Point defects in crystals that contain titanium and their calculated defect formation energy, maximum shift of a host atom and outward shift of the neighbours

This table reports calculated defect formation energy, maximum shift of a host atom and outward shift of the neighbours for 19 point defects in crystals that contain titanium. The calculations used SevenNet-0 in SevenNet.

```
crystal       crystal structure                                                              defect  defect formation energy (eV)  max. shift of a host atom (Å)  mean outward shift of neighbours (Å)
MgTiCo6C2                P4/mmm                   Ti-on-Co antisite (site 1 of 3), cell of 40 atoms                        -0.363                           0.16                                   0.2
TiN                        Immm  N vacancy, +1% biaxial strain in the (110) plane, cell of 31 atoms                         2.688                           0.09                                   0.1
ZrHf2TiO8                 I-42m                           O vacancy (3-fold site), cell of 23 atoms                         6.157                           0.38                                   0.2
Ti2Pb4Sb2O13               Imm2                           O vacancy (site 5 of 7), cell of 41 atoms                         3.035                           0.31                                   0.0
ZrHf2TiN4                  P2/m                                 Hf-on-Zr antisite, cell of 32 atoms                        -0.253                           0.04                                   0.0
Hf2TiSi6                   C222                                        Hf vacancy, cell of 35 atoms                         3.040                           0.22                                  -0.1
ZrHfTiN3                   Imm2                                 Ti-on-Hf antisite, cell of 30 atoms                         0.160                           0.05                                   0.0
Zr2TiSe6                      –                                 Zr vacancy, sheet, cell of 35 atoms                         5.016                           0.26                                  -0.1
Zr2HfTiO8                    Cm                           O vacancy (site 7 of 8), cell of 35 atoms                         5.370                           0.17                                   0.1
HfTiO4                     C2/m                                 Hf-on-Ti antisite, cell of 36 atoms                        -1.354                           0.10                                   0.1
ZrHfTi2Si8                   Pm                          Ti vacancy (site 2 of 2), cell of 23 atoms                         2.949                           0.21                                  -0.1
Ti2AlCuO6                    R3                           O vacancy (site 1 of 2), cell of 39 atoms                         4.894                           0.63                                  -0.1
TiNbH4                     R-3m                                        Ti vacancy, cell of 23 atoms                         2.079                           0.03                                   0.0
Li4TiO4                    Cmcm                                        Ti vacancy, cell of 35 atoms                        15.528                           0.33                                   0.3
Zr2HfTiSi4                   Pm                   Ti-on-Zr antisite (site 2 of 2), cell of 32 atoms                         0.352                           0.08                                  -0.1
Zr3TiWC5                    R3m                    W-on-Zr antisite (site 2 of 3), cell of 30 atoms                         1.561                           0.10                                  -0.1
TiGa3                Cu3Au type                                        Ti vacancy, cell of 31 atoms                        -0.103                           0.04                                   0.0
HfTiCuSb3                  Pmm2                                 Hf-on-Ti antisite, cell of 24 atoms                         0.081                           0.12                                   0.1
Zr3TiO8                   I-42m                           O vacancy (4-fold site), cell of 23 atoms                         5.514                           0.38                                   0.1
```

The defect formation energy ranges from -1.354 eV for the Hf-on-Ti antisite in HfTiO4 to 15.528 eV for the Ti vacancy in Li4TiO4. The data show a tendency for the defect formation energy to be higher in crystals whose maximum shift of a host atom is larger.

The tendency does not hold for the Ti-on-Co antisite in MgTiCo6C2 relative to the Ti vacancy in TiNbH4: with 0.16 Å against 0.03 Å, the Ti-on-Co antisite in MgTiCo6C2 has the larger maximum shift of a host atom, but its defect formation energy of -0.363 eV is lower than that of the Ti vacancy in TiNbH4, 2.079 eV. The mean defect formation energy is 5.592 eV among the 7 crystals that contain oxygen and 1.434 eV among the remainder. The defects are neutral, and their energies refer to atoms exchanged with the pure elements.